The table below lists the effective electron mass and effective hole mass of 6 single layers, as calculated with GLLB-SC in GPAW. The crystal structures had been relaxed with PBE before these calculations were made.

```
crystal    electron mass (mₑ)  hole mass (mₑ)
Al2NCl                   0.75           1.401
BiSbS3                   0.21           0.796
GeBi2Te4                 0.12           0.656
GaSe                     0.29           0.483
InGeBiTe4                0.27           0.396
GaTe                     0.31           0.368
```

Within this table, the effective hole mass showed no consistent dependence on the effective electron mass. No crystal in the table exceeded Al2NCl in effective electron mass (0.75 mₑ), and none fell below GeBi2Te4 (0.12 mₑ).